Table of elastic constant C13, formation energy and bulk modulus for crystals of space group R3m

Below are 10 crystals of space group R3m. For each, the table gives elastic constant C13, formation energy and bulk modulus as calculated with PET-OMat-S+D3(BJ) in UPET 0.3.1.

```
crystal     C13 (GPa)  formation energy (eV/atom)  bulk modulus (GPa)
Si3Ge6Sn5       22.81                       0.085                  51
InSbTe2S        23.72                      -0.228                  39
BiSbSeS2        23.29                      -0.391                  35
Ga4TeSe2S       11.08                      -0.500                  30
ZrHfNi2Sn2      89.19                      -0.702                 136
YBiSe2S         17.57                      -1.222                  31
Mg5TeSe2S2      35.64                      -1.223                  49
Y2ScInN4        87.92                      -1.443                 169
LaNbN2Cl2       21.42                      -1.605                  46
Y2ScAlN4        87.16                      -1.703                 184
```

For bulk modulus, the top value is 184 GPa, for Y2ScAlN4. The bottom value is 30 GPa, for Ga4TeSe2S. There is a tendency here. Crystals with a higher elastic constant C13 usually have a higher bulk modulus. An example that breaks the trend is InSbTe2S, whose elastic constant C13 of 23.72 GPa is higher than the 22.81 GPa of Si3Ge6Sn5, but whose bulk modulus of 39 GPa is lower than the 51 GPa of Si3Ge6Sn5.